For 18 crystals that contain indium, the densities of states near the Fermi level were calculated with PBE in FLEUR MaX-R8.1, and the results are collected in the following table. Prior to these calculations, the structures had been relaxed with PBEsol. No calculation enters the mean atomic mass, which is fixed by the formula of each crystal.

| crystal | mean atomic mass (u) | DOS within 0.2 eV of the Fermi level (states/eV per atom) |
|---|---|---|
| NaInB2C2 (P-3m1) | 30.58 | 0.227 |
| Li2LaIn (Heusler) | 66.90 | 0.273 |
| InAg2IN2 (I-4m2) | 80.91 | 0.319 |
| InCd2SbO2 (I4/mmm) | 82.23 | 0.137 |
| AlIn3As4 (Pmmm) | 83.89 | 0.366 |
| Al3InSb4 (Pm-3m) | 85.35 | 0.572 |
| InGe (I-4m2) | 93.72 | 0.485 |
| InCuAg (P3m1) | 95.41 | 0.315 |
| In2Cu (antifluorite) | 97.73 | 0.337 |
| InCuAg2 (I-4m2) | 98.53 | 0.289 |
| In2NiCu2Au (P3m1) | 102.07 | 0.292 |
| InAg3 (Cu3Au type) | 109.61 | 0.288 |
| In4Ag3Sb (Pm) | 113.08 | 0.350 |
| In5Sn (R32) | 115.47 | 0.459 |
| InSb (CsCl type) | 118.29 | 0.583 |
| TmInAg2 (Heusler) | 124.87 | 3.380 |
| Hf2In3Au3 (Amm2) | 161.54 | 0.496 |
| InBi (CsCl type) | 161.90 | 0.579 |

Of all entries, the density of states near the Fermi level of TmInAg2 is the highest, with 3.380 states/eV per atom. The density of states near the Fermi level of InCd2SbO2 is the lowest, with 0.137 states/eV per atom. Crystals with a higher density of states near the Fermi level tend to have a higher mean atomic mass as well.

An exception is provided by AlIn3As4 and InAg3. The density of states near the Fermi level is higher for AlIn3As4, at 0.366 states/eV per atom compared with 0.288 states/eV per atom, yet the mean atomic mass of AlIn3As4 is lower, at 83.89 u compared with 109.61 u. A further exception is provided by Al3InSb4 and In2NiCu2Au. The higher density of states near the Fermi level is found for Al3InSb4 (0.572 states/eV per atom against 0.292 states/eV per atom), yet its mean atomic mass of 85.35 u is lower than the 102.07 u obtained for In2NiCu2Au. For Al3InSb4 and InBi the density of states near the Fermi level is practically the same, 0.572 states/eV per atom against 0.579 states/eV per atom. The mean atomic mass, however, is 85.35 u in the one case and 161.90 u in the other.